### Table: formation energy, mean nearest-neighbour distance and band gap of crystals of space group R3m

For 7 crystals of space group R3m, the table lists formation energy, mean nearest-neighbour distance and band gap. These are calculated values, obtained with PBE+D3(BJ) in Quantum ESPRESSO. The mean atomic mass follows from the formula alone and needs no calculation of this kind.

```
crystal	mean atomic mass (u)	formation energy (eV/atom)	mean nearest-neighbour distance (Å)	band gap (eV)
HgPbSe2	141.43	-0.15	2.72	0.6
CuBiAsCl	95.72	-0.17	2.45	0.6
InSbTe3	123.88	-0.18	2.98	0.0
In2PBr	85.13	-0.24	2.71	1.1
RbNaCl2O8	25.61	-0.60	1.70	4.5
AlAgSeO	57.46	-1.04	2.32	0.0
Al2O3	20.39	-2.96	1.87	4.1
```

- The mean band gap is 2.9 eV for the 3 crystals that contain oxygen and 0.6 eV for all the others.
- The table suggests that the mean nearest-neighbour distance tends to be smaller in crystals whose band gap is larger, at least as a rule.
- Take HgPbSe2 and AlAgSeO, which do not fit: the band gap of HgPbSe2 is larger (0.6 eV, against 0.0 eV for AlAgSeO), whilst its mean nearest-neighbour distance is larger (2.72 Å, against 2.32 Å).